**Change in volume per atom, distance to the site's neighbours and density of states near the Fermi level across point defects in crystals that contain germanium**

The following table covers 15 point defects in crystals that contain germanium and gives their change in volume per atom, distance to the site's neighbours and density of states near the Fermi level as calculated with r2SCAN in VASP 6.6.1.

```
crystal     crystal structure                      defect  change in volume (%)  mean distance to neighbours (Å)  DOS within 0.4 eV of the Fermi level (states/eV per atom)
Si2GeC                  P-4m2                       25% B                 1.615                             2.01                                                      0.201
Si7GeC6                    Cm                    7.14% Al                 0.979                             2.02                                                      0.018
Si4Ge2SnC3               P3m1                    8.33% Ga                 0.666                             2.22                                                      0.069
FeCo2Ge               Heusler                      25% Ni                -0.733                             2.46                                                      0.452
ThRu2Ge2               I4/mmm  As-doped, cell of 25 atoms                 0.023                             2.47                                                      0.422
SiGe                     Iba2                      25% As                 3.065                             2.50                                                      0.270
SrPd2Ge2               I4/mmm  Pt-doped, cell of 25 atoms                 0.104                             2.51                                                      0.509
NiPdGe2                P2_1/m                      25% Ga                -0.789                             2.59                                                      0.283
Si5Ge2Sn                 P3m1  Sb-doped, cell of 32 atoms                 1.601                             2.60                                                      0.155
Si2GeSn                  P3m1                    12.5% In                 2.822                             2.67                                                      0.148
TiSiGe                   Imm2                    11.1% Al                 0.237                             2.77                                                      0.487
Hf2Ge                  I4/mcm  As-doped, cell of 24 atoms                -0.178                             2.79                                                      0.370
TiGe2                    Fddd                    12.5% Hf                 1.372                             2.83                                                      0.356
Ti2Si3Ge                 P2/c                    8.33% Nb                 0.299                             2.87                                                      0.318
Y4Ge3                   I-43d                    16.7% As                -0.832                             3.07                                                      0.601
```

The density of states near the Fermi level ranges from 0.018 states/eV per atom for Si7GeC6 with 7.14% Al up to 0.601 states/eV per atom for Y4Ge3 with 16.7% As. Crystals with a larger change in volume per atom mostly have a lower density of states near the Fermi level. Compare SiGe with 25% As and Si7GeC6 with 7.14% Al. The change in volume per atom of SiGe with 25% As is larger, 3.065 % against 0.979 %, yet its density of states near the Fermi level of 0.270 states/eV per atom is higher than the 0.018 states/eV per atom of Si7GeC6 with 7.14% Al. NiPdGe2 with 25% Ga and TiSiGe with 11.1% Al form another counterexample. TiSiGe with 11.1% Al carries the larger change in volume per atom of the two, 0.237 % to -0.789 %, yet TiSiGe with 11.1% Al ends up with a higher density of states near the Fermi level, 0.487 states/eV per atom versus 0.283 states/eV per atom. The mean density of states near the Fermi level is 0.096 states/eV per atom over the 3 crystals that contain carbon and 0.364 states/eV per atom over the others.